Calculations with PBEsol in GPAW supplied the maximum shift of a host atom and outward shift of the neighbours shown here for 9 point defects in crystals that contain germanium.

| crystal | crystal structure | defect | max. shift of a host atom (Å) | mean outward shift of neighbours (Å) |
|---|---|---|---|---|
| Si5Ge3Sn2 | Cm | Si-on-Sn antisite (next to 2 Ge and 2 Si), cell of 30 atoms | 0.2 | -0.174 |
| Si11Ge | Cm | Si vacancy (site 11 of 11), cell of 35 atoms | 0.3 | -0.240 |
| GeBiSbTe4 | – | Sb vacancy, sheet, cell of 27 atoms | 0.4 | -0.109 |
| SiGeSn2C4 | P-4m2 | Si-on-Ge antisite, cell of 32 atoms | 0.1 | -0.075 |
| SiGe | Cm | Ge-on-Si antisite (next to 3 Ge and 1 Si), −2% biaxial strain in the (11-20) plane, cell of 32 atoms | 0.0 | 0.036 |
| Si3GeC2 | P3m1 | Ge-on-C antisite (site 2 of 2), cell of 24 atoms | 0.4 | 0.420 |
| Ge3Te2S | Cm | S-on-Ge antisite (site 3 of 3), cell of 24 atoms | 0.2 | 0.053 |
| Si5Ge3 | R3m | Si vacancy (site 5 of 5), cell of 31 atoms | 0.5 | -0.053 |
| Si3GeSn2N8 | Pm | N vacancy (site 6 of 8), cell of 27 atoms | 0.2 | -0.115 |

At 0.420 Å, the outward shift of the neighbours of the Ge-on-C antisite in Si3GeC2 is the largest listed. The Si vacancy in Si11Ge sits at the other end with -0.240 Å. In this set, knowing the outward shift of the neighbours of a crystal says little about its maximum shift of a host atom.